### Volume per atom and band gap for a set of crystals that contain sodium

For 10 crystals that contain sodium we tabulate the volume per atom and band gap. These are computed results, obtained with r2SCAN using GPAW 26.7.0.

| crystal | structure | volume per atom (Å³) | band gap (eV) |
|---|---|---|---|
| NaLiH2 | P4/mmm | 11.225 | 4.3 |
| NaTaO3 | cubic perovskite | 12.283 | 2.8 |
| NaB | P6_3/mmc | 15.040 | 0.0 |
| NaCu4Se3 | P4/mmm | 18.396 | 0.0 |
| NaAuSe | P6_3/mmc | 23.003 | 0.0 |
| Na2SrSiS4 | P-42c | 25.996 | 2.7 |
| Na2Se | antifluorite | 26.090 | 2.6 |
| NaGaTe2 | I4/mcm | 29.024 | 0.6 |
| K2NaP | P6_3mc | 31.537 | 0.6 |
| NaI | CsCl type | 33.023 | 3.1 |

The band gap and the volume per atom show no obvious connection across these crystals. The volume per atom ranges from 11.225 Å³ for NaLiH2 up to 33.023 Å³ for NaI.